The density and mean nearest-neighbour distance of crystals with the rock-salt structure that contain carbon

We calculated the density and mean nearest-neighbour distance of 7 crystals with the rock-salt structure that contain carbon with MACE-MPA-0, using MACE, and collect the results here. The column with the mean atomic mass needs no calculation, since it follows from the formula.

```
crystal,mean atomic mass (u),density (g/cm³),mean nearest-neighbour distance (Å)
LiC,9.5,1.687,2.11
SiC,20.0,3.895,2.04
VC,31.5,5.818,2.08
GeC,42.3,6.363,2.23
ZrC,51.6,6.483,2.36
SnC,65.4,8.088,2.38
TaC,96.5,14.352,2.23
```

Of all the crystals listed, SnC has the largest mean nearest-neighbour distance (2.38 Å) and SiC the smallest (2.04 Å). On the whole, a higher density goes with a larger mean nearest-neighbour distance, but not in every case. Compare TaC and ZrC. The density is higher for TaC (14.352 g/cm³ against 6.483 g/cm³), but the mean nearest-neighbour distance of TaC is smaller (2.23 Å against 2.36 Å), contrary to the trend. Along SiC 2.04 Å, GeC 2.23 Å, SnC 2.38 Å, where one element moves down its group and the rest stays the same, the mean nearest-neighbour distance goes up at every step.